# Computed density and mean nearest-neighbour distance for a set of crystals that contain nitrogen

Using VASP at the r2SCAN level, the density and mean nearest-neighbour distance were computed for 10 crystals that contain nitrogen, and the table below reports them. Unlike the other columns, the mean atomic mass comes from the formula of each crystal rather than from the calculations.

| crystal | mean atomic mass (u) | density (g/cm³) | mean nearest-neighbour distance (Å) |
|---|---|---|---|
| AlBPN (Cm) | 21 | 2.859 | 1.79 |
| Zr2N2O (I4/mmm) | 45 | 4.220 | 2.04 |
| ScGaBN3 (P3m1) | 28 | 4.374 | 1.78 |
| ScAl2InN4 (Pm) | 34 | 4.494 | 1.94 |
| NaLiGe4N6 (Cm) | 34 | 4.721 | 1.89 |
| YScAlN3 (Imm2) | 34 | 4.830 | 2.16 |
| In2B3N5 (Imm2) | 33 | 6.126 | 1.69 |
| Sc2AlIn3N6 (Pmmm) | 45 | 6.487 | 2.23 |
| Zr7HfC6N2 (C2/m) | 57 | 7.462 | 2.32 |
| AlWN2 (P3m1) | 60 | 8.940 | 1.90 |

Across the table, crystals with a higher density mostly have a higher mean atomic mass as well, although the link is not strict. Not every pair fits the tendency. The density of In2B3N5 (6.126 g/cm³) is higher than that of Zr2N2O (4.220 g/cm³), but the mean atomic mass of In2B3N5, 33 u, is lower than the 45 u found for Zr2N2O. Although its atoms are heavier, Zr2N2O is the less dense of the two because they take up more room, with a volume per atom of 17.8 Å³ against 9.0 Å³ for In2B3N5. Since density is the mean atomic mass divided by the volume per atom, the larger volume accounts for the difference. Of the crystals in the table, AlWN2 has the highest density, at 8.940 g/cm³, and AlBPN the lowest density, at 2.859 g/cm³.